**Computed band gap and effective electron mass for crystals of four elements**

I computed the band gap and effective electron mass of 8 crystals of four elements at the PBE+D3 level with GPAW, and the table below summarizes the values. All calculations used structures that had previously been relaxed with PBEsol. The column with the mean atomic mass is determined by the formula of each crystal rather than by the calculations.

```
crystal             band gap (eV)  electron mass (mₑ)  mean atomic mass (u)
Mg2ZnHgTe4 (Cm)             1.025               0.108                 103.1
Zn3Hg3SeS5 (P3m1)           0.450               0.067                  86.4
Zn6Te3SeS2 (P-4m2)          1.015               0.119                  76.5
AlGaIn2S6 (P-6m2)           0.355               0.090                  51.9
Al4Ga4AsP7 (P3m1)           1.181               0.323                  42.4
AlGa2InO6 (R3)              2.701               0.248                  37.7
Mg2ZnCdO4 (P3m1)            0.947               0.233                  36.3
MgZnGa4O8 (F-43m)           2.934               0.259                  35.5
```

In general, the effective electron mass is larger where the band gap is larger, though not in every case. For Mg2ZnHgTe4 and Mg2ZnCdO4, the trend is reversed: Mg2ZnHgTe4 has the larger band gap of the two (1.025 eV and 0.947 eV), but the effective electron mass of Mg2ZnHgTe4 (0.108 mₑ) is smaller than that of Mg2ZnCdO4 (0.233 mₑ).